This table gives the surface energy, band gap and mean nearest-neighbour distance of 10 films with (110) faces that contain antimony, as obtained from r2SCAN calculations carried out in VASP.

```
crystal       crystal structure    film  surface energy (J/m²)  band gap (eV)  mean nearest-neighbour distance (Å)
RhSb3(110)                 Im-3   3.3 Å                  0.918            0.0                               2.5105
SbO2(110)                  C2/c  10.1 Å                  1.476            0.0                               1.9724
YPtSb(110)         half-Heusler   6.9 Å                  1.248            0.0                               2.7641
TaFeSb(110)        half-Heusler   4.2 Å                  2.114            0.0                               2.3740
NbFeSb(110)        half-Heusler   6.2 Å                  2.125            0.0                               2.4750
AlSb(110)           zinc blende  11.0 Å                  0.664            0.8                               2.6604
ZnSnSb2(110)              I-42d   6.7 Å                  0.560            0.0                               2.6841
MgCuSb(110)        half-Heusler   8.7 Å                  0.817            0.0                               2.6036
BSb(110)            zinc blende   9.2 Å                  1.318            0.3                               2.2420
ScNiSb(110)        half-Heusler   4.3 Å                  1.417            0.5                               2.4288
```

At the two ends of the range in mean nearest-neighbour distance are YPtSb(110), with 2.7641 Å, and SbO2(110), with 1.9724 Å. Looking down the table, one sees that the mean nearest-neighbour distance mostly runs opposite to the surface energy: crystals with a higher surface energy usually have a smaller mean nearest-neighbour distance. NbFeSb(110) is an exception to this trend: its surface energy is higher than that of BSb(110) (2.125 J/m² against 1.318 J/m²), yet its mean nearest-neighbour distance is larger (2.4750 Å against 2.2420 Å).